Using GPAW with PBEsol, I calculated the density of states near the Fermi level and mean nearest-neighbour distance of 10 crystals that contain copper, as listed below. I took the mean atomic mass directly from the formula, as it did not come out of the calculations.

```
crystal	structure	mean atomic mass (u)	DOS within 0.2 eV of the Fermi level (states/eV per atom)	mean nearest-neighbour distance (Å)
Cu2AuBi	F-43m	133.26	0.47	2.84
InCu	CsCl type	89.18	0.39	2.79
CuSn2	Cmmm	100.32	0.44	2.75
In4CuAuSn4	C2	119.46	0.40	2.75
Ba2Cu2AsP	P-6m2	84.61	0.17	2.73
In4CuAu3	P2/m	139.22	0.42	2.72
In2Cu	antifluorite	97.73	0.33	2.71
ScZrCu2	Pm	65.82	0.80	2.64
InCuO	Cmme	64.79	0.11	2.00
Cu2SnO4	I-42m	44.26	0.33	1.95
```

The mean nearest-neighbour distance ranged from 1.95 Å for Cu2SnO4 up to 2.84 Å for Cu2AuBi. Crystals with a higher mean atomic mass mostly had a larger mean nearest-neighbour distance as well. This did not hold for In4CuAu3 compared with InCu. With a higher mean atomic mass of 139.22 u against 89.18 u, In4CuAu3 still had a smaller mean nearest-neighbour distance, 2.72 Å against 2.79 Å. A close pair in mean atomic mass was ScZrCu2 and InCuO, at 65.82 u and 64.79 u. Their mean nearest-neighbour distance was not close at all: 2.64 Å and 2.00 Å.